**Calculated outward shift of the neighbours and maximum shift of a host atom of germanium vacancies**

For 10 germanium vacancies we compute the outward shift of the neighbours and maximum shift of a host atom with GFN1-xTB in tblite 0.8.0. The table gives the values.

```
crystal   crystal structure                                                                                         defect  mean outward shift of neighbours (Å)  max. shift of a host atom (Å)
SiGe11                   Cm                                                    Ge vacancy (site 7 of 11), cell of 23 atoms                                 −0.08                            0.1
Ge                 P6_3/mmc                         Ge vacancy, +1.2% biaxial strain in the (0001) plane, cell of 35 atoms                                 −0.12                            0.1
Si3Ge5                 Pmm2           Ge vacancy (site 3 of 4), +0.75% biaxial strain in the (100) plane, cell of 31 atoms                                 −0.10                            0.3
SiGe2                  C2/m  Ge vacancy (next to 2 Ge and 2 Si), +0.5% biaxial strain in the (001) plane, cell of 35 atoms                                 −0.19                            0.3
SiGe7                  Pmm2              Ge vacancy (site 1 of 5), +3% biaxial strain in the (100) plane, cell of 31 atoms                                  0.00                            0.3
Ge3Sn                  P3m1                                                     Ge vacancy (site 5 of 6), cell of 31 atoms                                 −0.09                            0.3
SiGe                  I-4m2  Ge vacancy (next to 2 Ge and 2 Si), −0.8% biaxial strain in the (001) plane, cell of 29 atoms                                 −0.32                            0.5
GeSn                  P-3m1                                           Ge vacancy (next to 1 Ge and 3 Sn), cell of 31 atoms                                 −0.69                            0.8
Si2Ge3Sn               P3m1                                                    Ge vacancy (next to 4 Si), cell of 23 atoms                                 −0.65                            2.3
SiGe2Sn                  Pm                                                     Ge vacancy (site 1 of 6), cell of 23 atoms                                 −0.51                            2.5
```

The 4 crystals that contain tin have a mean maximum shift of a host atom of 1.5 Å, and the others have one of 0.3 Å. In most cases a larger maximum shift of a host atom comes with a smaller outward shift of the neighbours.

A comparison of the Ge vacancy in SiGe7 and the Ge vacancy in Ge runs against this tendency. The Ge vacancy in SiGe7 has the larger maximum shift of a host atom of the two (0.3 Å against 0.1 Å), while its outward shift of the neighbours (0.00 Å) is larger than that of the Ge vacancy in Ge (−0.12 Å). The Ge vacancy in SiGe2Sn and the Ge vacancy in GeSn also depart from the tendency. The Ge vacancy in SiGe2Sn has the larger maximum shift of a host atom of the two, at 2.5 Å against 0.8 Å, yet its outward shift of the neighbours of −0.51 Å is larger than the −0.69 Å of the Ge vacancy in GeSn.